Each row is one of 6 crystals with the bcc structure. The density, Drude plasma energy, product of resistivity and mean free path and mean nearest-neighbour distance come from calculations with SCAN. The program was VASP.

```
crystal  density (g/cm³)  Drude plasma energy (eV)  resistivity × mean free path (×10⁻¹⁶ Ω m²)  mean nearest-neighbour distance (Å)
Nb                  8.49                      9.23                                         4.0                               2.8688
Ta                 17.16                      9.39                                         4.0                               2.8335
W                  19.48                      8.08                                         8.0                               2.7306
Mo                 10.21                      8.79                                         6.2                               2.7263
V                   6.43                      8.40                                         3.4                               2.5761
Cr                  7.79                      7.36                                         6.0                               2.4324
```

On the whole, a crystal with a larger mean nearest-neighbour distance also has a higher Drude plasma energy. This is a tendency, not a law. Compare Nb and Ta. Nb has the larger mean nearest-neighbour distance, 2.8688 Å against 2.8335 Å. But its Drude plasma energy, 9.23 eV, is lower than the 9.39 eV of Ta. The Drude plasma energy ranges from 7.36 eV for Cr to 9.39 eV for Ta.